The effective electron mass, transverse speed of sound, elastic constant C12 and Young's modulus of crystals of two elements

I used VASP 6.6.1 with r2SCAN to calculate the effective electron mass, transverse speed of sound, elastic constant C12 and Young's modulus for 9 crystals of two elements. The table gives the values I obtained.

```
crystal    structure  electron mass (mₑ)  transverse speed of sound (km/s)  C12 (GPa)  Young's modulus (GPa)
TiO2        I4_1/amd               0.627                             4.043     150.38                  171.0
AlF3            R-3c               0.547                             4.653     -43.58                  141.6
Si13Ge            R3               0.263                             5.178      51.03                  166.3
Si13Sn            R3               0.262                             4.859      49.21                  157.1
CsF        rock salt               0.416                             1.532      13.24                   28.7
CuBr     zinc blende               0.188                             1.487      45.82                   32.4
Bi2O3          P-3m1               0.293                             1.770     124.08                   87.5
TlI        CsCl type               0.306                             1.095      11.65                   22.6
GaF3            R-3c               0.506                             3.385     -16.20                  115.9
```

The effective electron mass ranges from 0.188 mₑ for CuBr to 0.627 mₑ for TiO2. Comparing the elastic constant C12 with the effective electron mass, I did not see a consistent pattern in these crystals.